**Computed formation energy, volume per atom and density for a set of crystals that contain zinc**

The following table gives 9 crystals that contain zinc together with their formation energy, volume per atom and density, as obtained from TPSS calculations run in VASP. The column with the mean atomic mass follows from the formula alone, not from the calculations.

```
crystal	formation energy (eV/atom)	volume per atom (Å³)	density (g/cm³)	mean atomic mass (u)
ZnPb3Te4 (P-43m)	-0.1841	43.266	5.7	150
Zn3PbTe4 (P-43m)	-0.2633	33.255	5.7	114
ZnTe (wurtzite)	-0.4013	29.077	5.5	96
Zn3Te2Se (Imm2)	-0.4906	26.637	5.5	88
MgZnSn (half-Heusler)	-0.0852	21.766	5.3	69
ZnPt3 (Cu3Au type)	-0.3291	14.787	18.3	163
CaZn3O4 (I-42m)	-1.7689	13.307	4.7	38
Zn3CdO4 (I-42m)	-1.3024	13.143	5.9	47
ZnCu (CsCl type)	-0.1007	12.398	8.6	64
```

Crystals with a larger volume per atom tend to have a higher mean atomic mass as well, although the trend is not strict. Look at ZnTe and ZnPt3 to see that the rule is not strict: ZnTe has a larger volume per atom (29.077 Å³ against 14.787 Å³), but a lower mean atomic mass (96 u against 163 u). We see a further exception when CaZn3O4 is compared with ZnCu. Here CaZn3O4 has the larger volume per atom, 13.307 Å³ against 12.398 Å³ for ZnCu. Its mean atomic mass, however, is lower: 38 u for CaZn3O4 and 64 u for ZnCu. The volume per atom is largest for ZnPb3Te4 (43.266 Å³) and smallest for ZnCu (12.398 Å³). It helps to split the table in two. Of the crystals, 4 contain tellurium, and their mean volume per atom is 33.059 Å³, whereas the other crystals have a mean of 15.080 Å³.